The density of states near the Fermi level and work function of films with (110) faces

Calculations with AM05 in SIESTA have given us the density of states near the Fermi level and work function of 20 films with (110) faces, which are set out in the table below. The geometries entering these calculations come from an earlier relaxation with PBEsol.

| crystal | crystal structure | film | DOS within 0.2 eV of the Fermi level (states/eV per atom) | work function (eV) |
|---|---|---|---|---|
| WMoSi4(110) | C2/m | 11.8 Å | 0.430 | 4.883 |
| LaB6(110) | Pm-3m | 11.7 Å | 0.207 | 4.811 |
| FePt(110) | P4/mmm | 7.6 Å | 1.129 | 4.768 |
| RuO2(110) | Pa-3 | 6.8 Å | 0.607 | 4.694 |
| NiRuSi2(110) | P4/mmm | 6.2 Å | 0.519 | 4.639 |
| AlNi(110) | CsCl type | 16.2 Å | 0.484 | 4.579 |
| VAlFeCo(110) | F-43m | 6.0 Å | 0.850 | 4.506 |
| CoNiW2(110) | Pmmm | 4.3 Å | 1.232 | 4.454 |
| MnInNi2(110) | Heusler | 6.3 Å | 0.674 | 4.324 |
| FeNi(110) | P4/mmm | 7.0 Å | 1.059 | 4.224 |
| Al2Cu(110) | Pmmm | 4.3 Å | 0.489 | 4.208 |
| TiVSi4(110) | F222 | 8.1 Å | 0.637 | 3.920 |
| Nb2W3(110) | C2/m | 8.5 Å | 0.679 | 3.830 |
| TiAl(110) | Pmmm | 4.7 Å | 1.284 | 3.745 |
| HfAlPd(110) | half-Heusler | 6.5 Å | 1.045 | 3.497 |
| V5S4(110) | I4/m | 18.8 Å | 0.777 | 3.454 |
| HfTiSi4(110) | F222 | 4.2 Å | 0.438 | 3.330 |
| Li2GaAu(110) | F-43m | 4.4 Å | 0.266 | 2.863 |
| ScN(110) | rock salt | 7.9 Å | 0.136 | 2.683 |
| HfTi2N3(110) | I4/mmm | 6.5 Å | 0.354 | 2.439 |

Among these crystals, WMoSi4(110) has the largest work function, at 4.883 eV, while HfTi2N3(110) has the smallest, at 2.439 eV. No consistent trend links the work function to the density of states near the Fermi level across these crystals.

The work function of WMoSi4(110) and of HfTiSi4(110) differs clearly (4.883 eV and 3.330 eV) even though their density of states near the Fermi level is nearly identical (0.430 states/eV per atom and 0.438 states/eV per atom). For the rest of the table the mean work function is 4.152 eV, whereas for the 3 crystals that contain hafnium it is 3.089 eV.